## Computed change in volume per atom, distance to the site's neighbours and maximum gap near the Fermi level for point defects in crystals that contain yttrium

Listed here are change in volume per atom, distance to the site's neighbours and maximum gap near the Fermi level for 6 point defects in crystals that contain yttrium. The values were obtained from calculations with HISS in the unnamed code.

| crystal | crystal structure | defect | change in volume (%) | mean distance to neighbours (Å) | max. gap near the Fermi level (eV) |
|---|---|---|---|---|---|
| YAlO3 | Pnma | Ga-doped, cell of 40 atoms | 1.014 | 1.955 | 8.430 |
| YTaO4 | P2/c | Sc-doped, cell of 24 atoms | 0.295 | 2.369 | 6.799 |
| YVO4 | I4_1/a | Ta-doped, cell of 24 atoms | 1.725 | 1.851 | 5.425 |
| YCuO2 | R-3m | La-doped, cell of 28 atoms | 2.483 | 2.411 | 4.465 |
| Y2Si2O7 | P2_1/m | Sb-doped, cell of 44 atoms | 1.573 | 1.932 | 2.903 |
| Y2O3 | Ia-3 | P-doped, cell of 40 atoms | 2.317 | 2.569 | 2.549 |

- The change in volume per atom ranges from 0.295 % for Sc-doped YTaO4 to 2.483 % for La-doped YCuO2.
- In general, the maximum gap near the Fermi level is smaller where the change in volume per atom is larger.
- An exception is seen for Ga-doped YAlO3 and Sc-doped YTaO4: Ga-doped YAlO3 has the larger change in volume per atom of the two (1.014 % against 0.295 %), yet its maximum gap near the Fermi level is larger (8.430 eV against 6.799 eV).